## Computed values for crystals of space group Imm2 that contain oxygen: band gap, lattice parameter b and Poisson's ratio

For 7 crystals of space group Imm2 that contain oxygen I ran PBE calculations in the unnamed plane-wave code. The table shows the resulting band gap, lattice parameter b and Poisson's ratio.

```
crystal    band gap (eV)   b (Å)  Poisson's ratio
Hf2N2O              2.83  10.655           0.3600
Li4Ag4SO3           1.13   9.591           0.4017
Si2N2O              4.70   8.889           0.2088
LaYAl2O6            4.18   7.555           0.2662
LuYAl2O6            4.53   7.505           0.2805
YTiAl2O6            0.36   7.444           0.3245
Hf2SiSnO8           2.38   6.728           0.2948
```

I see a tendency for a larger band gap to come with a lower Poisson's ratio, with a few entries that don't follow it. It doesn't hold for every pair. For Hf2N2O I get a band gap of 2.83 eV and a Poisson's ratio of 0.3600, for YTiAl2O6 a band gap of 0.36 eV and a Poisson's ratio of 0.3245, so Hf2N2O has the larger band gap but its Poisson's ratio is higher. Of all the entries, Li4Ag4SO3 comes out with the highest Poisson's ratio (0.4017), while the lowest Poisson's ratio belongs to Si2N2O (0.2088).